## Crystals of space group C2/m: effective electron mass and volume per atom

Below are 6 crystals of space group C2/m. For each one, the table gives effective electron mass and volume per atom. The values come from r2SCAN calculations in the unnamed code.

| crystal | electron mass (mₑ) | volume per atom (Å³) |
|---|---|---|
| CsNa3S2 | 0.36 | 29.0 |
| YAl4N5 | 0.56 | 9.9 |
| MgP2O6 | 0.47 | 11.2 |
| MgAs2O6 | 0.45 | 12.3 |
| MgSb2O6 | 0.32 | 12.3 |
| Na2Ag7P3 | 0.24 | 29.4 |

There is a tendency here. A larger effective electron mass mostly means a smaller volume per atom. CsNa3S2 and MgSb2O6 are one exception. The effective electron mass of CsNa3S2 is larger (0.36 mₑ against 0.32 mₑ). But its volume per atom is larger (29.0 Å³ against 12.3 Å³).